**Minimum optical phonon frequency, mean nearest-neighbour distance and maximum zone-centre phonon frequency without LO shift of crystals that contain platinum, calculated**

Scope: 7 crystals that contain platinum. Quantities: minimum optical phonon frequency, mean nearest-neighbour distance and maximum zone-centre phonon frequency without LO shift. All were calculated with r2SCAN+rVV10 in the unnamed code.

| crystal | structure | min. optical phonon at Γ (cm⁻¹) | mean nearest-neighbour distance (Å) | max. phonon at Γ, no LO shift (cm⁻¹) |
|---|---|---|---|---|
| Be2PtRu | P4/mmm | 116 | 2.4014 | 502 |
| NbPt3S8 | P-3m1 | -117 | 2.4043 | 349 |
| Pt2SnS6 | P-3m1 | 24 | 2.4474 | 368 |
| PtSnS4 | P-3m1 | 28 | 2.4778 | 363 |
| PtSnSeS3 | P3m1 | 24 | 2.5038 | 343 |
| Pt2TeSeS2 | P3m1 | -221 | 2.5213 | 278 |
| Pt2TeSe2S | P3m1 | 32 | 2.5230 | 308 |

In most cases, a higher maximum zone-centre phonon frequency without LO shift goes with a smaller mean nearest-neighbour distance. Pt2SnS6 and NbPt3S8 do not fit. With 368 cm⁻¹ against 349 cm⁻¹, Pt2SnS6 has the higher maximum zone-centre phonon frequency without LO shift. Its mean nearest-neighbour distance, 2.4474 Å, is nonetheless larger than that of NbPt3S8, 2.4043 Å. Pt2TeSe2S has the largest mean nearest-neighbour distance in the table, at 2.5230 Å. Be2PtRu has the smallest, at 2.4014 Å.

Negative frequencies in the table are imaginary frequencies. They show that the structure is not stable in this form. Whether each of these crystals can actually be made is not shown by these calculations. Some are known only on paper.